### Bulk modulus and mean nearest-neighbour distance of crystals of space group Pm-3m that contain carbon

We calculated the bulk modulus and mean nearest-neighbour distance of 14 crystals of space group Pm-3m that contain carbon. The method was PBEsol. The program was SIESTA 5.4.2. The results are collected in the table below.

```
crystal  bulk modulus (GPa)  mean nearest-neighbour distance (Å)
Ti4C3N                276.6                                 2.14
Zr4C3N                244.1                                 2.32
Ta3VC4                338.6                                 2.19
Sc4C3N                174.0                                 2.30
La3InC                 63.4                                 2.81
ScHg3C                 85.5                                 2.47
TaNb3C4               329.1                                 2.23
Hf3TaC4               283.0                                 2.28
TaMo3C4               354.4                                 2.18
Lu3TlC                 94.1                                 2.55
V4C3N                 323.7                                 2.06
Sc3TlC                103.5                                 2.44
ScAg3C                132.6                                 2.33
Ca3CO                  72.0                                 2.42
```

A pattern appears when we sort by bulk modulus. As the bulk modulus becomes higher, the mean nearest-neighbour distance mostly becomes smaller. Some crystals may break the pattern. Here is one exception. The bulk modulus of TaNb3C4 is 329.1 GPa, and that of Ti4C3N is 276.6 GPa. So TaNb3C4 has the higher bulk modulus. But the mean nearest-neighbour distance of TaNb3C4 is larger: 2.23 Å, compared with 2.14 Å for Ti4C3N. Which crystal has the largest mean nearest-neighbour distance? The answer is La3InC, with 2.81 Å. The smallest mean nearest-neighbour distance is found for V4C3N, with 2.06 Å.